The table below lists the lattice parameter a and band gap of 7 crystals of space group I4/m that contain tellurium, which I calculated with PBE in the unnamed plane-wave code.

```
crystal     a (Å)  band gap (eV)
Tl2Te5     8.3147           0.23
In2Te5     8.3129           1.05
Ga2Te5     8.2046           0.97
B2Te5      7.9813           0.82
Ba2CaTeO6  5.9958           3.10
Sr2NiTeO6  5.5902           0.43
MoTeO6     5.3066           0.63
```

The smallest lattice parameter a belonged to MoTeO6 (5.3066 Å) and the largest lattice parameter a to Tl2Te5 (8.3147 Å). In this table the lattice parameter a and the band gap showed no clear relation.

With only one element replaced by the next one down its group, the lattice parameter a went up each time (Ga2Te5 8.2046 Å, In2Te5 8.3129 Å, Tl2Te5 8.3147 Å). For the 3 crystals that contain oxygen, the lattice parameter a averaged 5.6309 Å, compared with 8.2034 Å for the remaining ones.